Listed here are 8 single layers that contain sulfur together with their ionisation energy, band gap and electron affinity, each obtained from an SCAN calculation in VASP. Before these calculations, the structures were relaxed with PBE+D3(BJ).

<table>
<tr><th>crystal</th><th>ionisation energy (eV)</th><th>band gap (eV)</th><th>electron affinity (eV)</th></tr>
<tr><td>WMoS4</td><td>6.02</td><td>1.89</td><td>4.1</td></tr>
<tr><td>MoS2</td><td>6.15</td><td>1.87</td><td>4.3</td></tr>
<tr><td>Bi2Sb2Te3S3</td><td>5.58</td><td>0.87</td><td>4.7</td></tr>
<tr><td>WS3</td><td>6.04</td><td>1.28</td><td>4.8</td></tr>
<tr><td>Sb2S3</td><td>6.30</td><td>1.52</td><td>4.8</td></tr>
<tr><td>SnS2</td><td>7.08</td><td>1.86</td><td>5.2</td></tr>
<tr><td>ZrHf2S6</td><td>6.69</td><td>1.46</td><td>5.2</td></tr>
<tr><td>ZrS2</td><td>6.73</td><td>1.42</td><td>5.3</td></tr>
</table>

Of all entries, WMoS4 has the smallest electron affinity at 4.1 eV, and ZrS2 the largest at 5.3 eV. The ionisation energy and the electron affinity tend to rise together: a higher ionisation energy usually comes with a larger electron affinity. WMoS4 goes against this trend. Its ionisation energy is higher than that of Bi2Sb2Te3S3, 6.02 eV against 5.58 eV. Yet its electron affinity is smaller, 4.1 eV against 4.7 eV.